## Crystals that contain tin: densities of states near the Fermi level

The densities of states near the Fermi level given here for 13 crystals that contain tin are computed values. They come from LDA calculations carried out with GPAW. The atomic positions and cell shapes were taken from a prior PBE relaxation. The column for mean atomic mass needs no calculation. The formula of each crystal determines it.

| crystal | structure | DOS within 0.2 eV of the Fermi level (states/eV per atom) | mean atomic mass (u) |
|---|---|---|---|
| CdSnSeS | Pmm2 | 0.16 | 85.5 |
| NiCu2AuSn4 | P3m1 | 0.35 | 107.2 |
| SnPb | I-4m2 | 0.59 | 163.0 |
| Ni3Cu3Sn2 | Amm2 | 0.56 | 75.5 |
| NiAg2Sn | Pm | 0.41 | 98.3 |
| LiZnSn2 | P-3m1 | 0.36 | 77.4 |
| TaGeSnC | Pmm2 | 0.58 | 96.1 |
| AuPdSn8 | C222 | 0.45 | 125.3 |
| Co3SnC | Pm-3m | 0.96 | 61.5 |
| Ag2PdSn | Pm | 0.39 | 110.2 |
| Mo6SnAs | Pm-3 | 0.61 | 96.2 |
| SnPbBi2 | P3m1 | 0.30 | 186.0 |
| NiAuSn2 | P-6m2 | 0.43 | 123.3 |

Knowing the mean atomic mass of a crystal in this table does not help predict its density of states near the Fermi level.